Calculations with LDA in VASP have now been completed for 11 sheets that contain germanium, and the table presents the resulting electron affinity, minimum direct gap and ionisation energy. Structural relaxation had been carried out in advance with rev-vdW-DF2, and the resulting geometries were used as given.

| crystal | form | electron affinity (eV) | minimum direct gap (eV) | ionisation energy (eV) |
|---|---|---|---|---|
| TlGeF3 | 2 layers | 2.84 | 3.383 | 6.12 |
| GePbS3 | single layer | 3.98 | 2.121 | 6.10 |
| GeS | single layer | 3.64 | 1.683 | 5.14 |
| GeSnS3 | 2 layers | 4.32 | 1.414 | 5.73 |
| Ge2NCl | single layer | 4.80 | 1.145 | 5.75 |
| Ge2PBr | 2 layers | 4.60 | 1.104 | 5.70 |
| GeSe | single layer | 3.70 | 1.071 | 4.75 |
| GeBiSbTe4 | single layer | 4.41 | 0.927 | 5.26 |
| GeSnSe2 | 4 layers | 4.34 | 0.806 | 4.93 |
| Sc2Ge2Se5 | 2 layers | 5.20 | 0.797 | 5.99 |
| GeSnBi4Te8 | 2 layers | 4.64 | 0.492 | 5.13 |

Of the crystals in the table, Sc2Ge2Se5 has the largest electron affinity, at 5.20 eV, and TlGeF3 the smallest, at 2.84 eV. On the whole, electron affinity and minimum direct gap move in opposite directions across the table, although individual crystals depart from this. Ge2NCl and GeSnSe2 form an exception: the larger electron affinity belongs to Ge2NCl (4.80 eV, compared with 4.34 eV), whereas its minimum direct gap (1.145 eV) is larger than that of GeSnSe2 (0.806 eV).